For 11 point defects in crystals that contain indium, the distance to the site's neighbours and change in volume per atom were calculated with PBEsol using VASP 6.6.1 and are given below.

| crystal | crystal structure | defect | mean distance to neighbours (Å) | change in volume (%) |
|---|---|---|---|---|
| InTe | I4/mcm | 6.25% Zn | 2.70 | −2.497 |
| In3SbAs2 | P3m1 | Ge-doped, cell of 24 atoms | 2.61 | −1.882 |
| InN | wurtzite | Co-doped, cell of 36 atoms | 1.95 | −1.785 |
| AlIn2Sb3 | I-4m2 | 10% Ge | 2.72 | −0.292 |
| Al3In2AsP4 | Imm2 | Cd-doped, cell of 30 atoms | 2.54 | −0.263 |
| Ga3In2N5 | R3m | 20% O | 2.15 | 1.073 |
| In5SbAs4 | I-4m2 | 10% Sn | 2.68 | 1.400 |
| Al2In2AsN3 | Pm | 16.7% O | 1.81 | 1.438 |
| AlInAs2 | P-3m1 | 5.56% Sn | 2.98 | 1.738 |
| YIn3N4 | Pmmm | 8.33% Pb | 2.40 | 1.776 |
| Sc2InN3 | Immm | S-doped, cell of 30 atoms | 2.48 | 3.475 |

The change in volume per atom and the distance to the site's neighbours vary largely independently of each other in the table. Crystals that contain nitrogen, 5 in number, average 2.16 Å in distance to the site's neighbours, while the remaining crystals average 2.71 Å. Values of distance to the site's neighbours extend from 1.81 Å, calculated for Al2In2AsN3 with 16.7% O, up to 2.98 Å, calculated for AlInAs2 with 5.56% Sn.